### Formation energy, mean nearest-neighbour distance and net spin moment per atom of crystals that contain manganese

Values for formation energy, mean nearest-neighbour distance and net spin moment per atom of 11 crystals that contain manganese come from PBEsol calculations run in VASP.

```
crystal,structure,formation energy (eV/atom),mean nearest-neighbour distance (Å),net moment per atom (μB)
MnFePd6,P4/mmm,-0.142,2.6990,1.09
MnFe2Pt,P-6m2,0.171,2.5925,2.18
MnFe2,CdI2 type,0.030,2.4232,0.41
MnCo2Pd5,Pm,0.006,2.5763,1.13
MnFeCoPt,P4mm,-0.061,2.4881,2.13
MnPtGe,P6_3/mmc,-0.280,2.5586,1.14
Mn2Fe2Co3Pt7,P4mm,-0.140,2.6392,1.51
CeMnSbO,P4/nmm,-1.612,2.4424,0.60
MnGeO3,R3c,-1.548,1.9195,0.00
MnFeAs,P4/nmm,-0.216,2.3610,0.00
MnBe3AgAu3,R3,-0.022,2.4438,0.00
```

With almost equal mean nearest-neighbour distance (2.5925 Å and 2.5763 Å), MnFe2Pt and MnCo2Pd5 still differ clearly in net spin moment per atom (2.18 μB and 1.13 μB). The mean nearest-neighbour distance and the net spin moment per atom tend to move together: larger mean nearest-neighbour distance, larger net spin moment per atom. One exception is MnFePd6. Its mean nearest-neighbour distance is larger than that of MnFeCoPt (2.6990 Å vs 2.4881 Å), but its net spin moment per atom is smaller (1.09 μB vs 2.13 μB). For the 4 entries that contain platinum, the net spin moment per atom averages 1.74 μB. The remaining ones average 0.46 μB.